# A table of density and mean nearest-neighbour distance for crystals that contain antimony

For 14 crystals that contain antimony, the table gives the density and mean nearest-neighbour distance. These are calculated values, obtained with PBE+D3(BJ) in GPAW. Unlike the other columns, the mean atomic mass is taken from the formula rather than calculated.

| crystal | structure | density (g/cm³) | mean atomic mass (u) | mean nearest-neighbour distance (Å) |
|---|---|---|---|---|
| BiSbTe2 | P3m1 | 7.561 | 146.5 | 3.0547 |
| Mg2Sb2Te5 | P-3m1 | 5.962 | 103.3 | 2.9543 |
| BiSb3Te3Se3 | Cm | 6.801 | 119.4 | 2.9383 |
| GaSbI | P-3m1 | 6.072 | 106.1 | 2.9277 |
| In3Sb3Te8Se | Cm | 6.665 | 120.6 | 2.9229 |
| BiSb3Te3SeS2 | Cm | 6.487 | 110.0 | 2.8886 |
| SbAsTe2Se | Cm | 6.450 | 106.2 | 2.8476 |
| Bi3SbTe3SeS2 | Cm | 7.143 | 127.5 | 2.8325 |
| BiSbS2 | P3m1 | 6.403 | 98.7 | 2.7815 |
| BiSbS2Br2 | Pmn2_1 | 5.810 | 92.4 | 2.7164 |
| GaSbTeSe2 | C2/m | 6.241 | 95.4 | 2.7085 |
| In2SbAs | P3m1 | 5.614 | 106.6 | 2.6931 |
| AlGa2SbAs2 | P3m1 | 4.875 | 73.0 | 2.4935 |
| Cu2SbBr | P3m1 | 5.829 | 82.2 | 2.4634 |

The mean atomic mass and the mean nearest-neighbour distance tend to move in the same direction here, so crystals with a higher mean atomic mass generally have a larger mean nearest-neighbour distance. Compare Bi3SbTe3SeS2 and Mg2Sb2Te5. The mean atomic mass is higher for Bi3SbTe3SeS2 (127.5 u against 103.3 u), but the mean nearest-neighbour distance of Bi3SbTe3SeS2 is smaller (2.8325 Å against 2.9543 Å), contrary to the trend.